## Table of crystals that contain lanthanum with their computed mean nearest-neighbour distance, density and formation energy

For 14 crystals that contain lanthanum we calculated the mean nearest-neighbour distance, density and formation energy with PBEsol in VASP, and the table collects the results. The mean atomic mass is just the formula's atomic masses averaged, so it is not an output of the calculations.

```
crystal,structure,mean nearest-neighbour distance (Å),density (g/cm³),formation energy (eV/atom),mean atomic mass (u)
LaAlFe2O6,R32,1.8952,6.0,-2.14,37.4
LaTi2FeO6,I-42m,2.0341,5.8,-2.74,38.6
LaH2F,P4/mmm,2.2987,2.7,-1.42,40.0
La2Ti3CoO10,I-4m2,1.9729,5.5,-3.00,40.0
LaCrTeO6,P-31c,2.0059,5.8,-2.17,46.1
La2ZnO4,I4/mmm,2.1336,7.1,-2.85,58.2
Ba2LaRuO6,C2/m,2.1441,6.6,-2.50,61.1
La2ZrPbO6,P2_1/c,2.2000,7.0,-2.94,67.2
La3Fe4Ir4B6,Fmm2,2.2215,11.2,-0.54,86.7
LaRu3SiSb,P-6m2,2.6204,9.1,-0.43,98.7
LaSmCu2Rh2,Imm2,2.6932,10.0,-0.45,103.7
LaBiSe2O,P4/nmm,2.5936,7.1,-1.77,104.4
La2ZnAg2Sn,Pc,2.8049,7.8,-0.43,112.9
La2CuPdSb4,P-4m2,2.9297,8.0,-0.84,116.9
```

The density spans from 2.7 g/cm³ for LaH2F up to 11.2 g/cm³ for La3Fe4Ir4B6. In general, a higher density comes with a higher mean atomic mass in this table, with some exceptions. One pair that breaks the pattern is La3Fe4Ir4B6 and La2ZnAg2Sn. The density of La3Fe4Ir4B6 is 11.2 g/cm³ and that of La2ZnAg2Sn is 7.8 g/cm³, yet the mean atomic mass of La3Fe4Ir4B6, 86.7 u, is lower than the 112.9 u of La2ZnAg2Sn. The volume per atom of La2ZnAg2Sn is 23.97 Å³, against 12.84 Å³ for La3Fe4Ir4B6. That is why La2ZnAg2Sn is less dense even though its atoms are heavier, since density is mean atomic mass divided by volume per atom. For La2ZrPbO6 and LaBiSe2O the density is almost equal, 7.0 g/cm³ versus 7.1 g/cm³. The mean atomic mass is not: 67.2 u versus 104.4 u.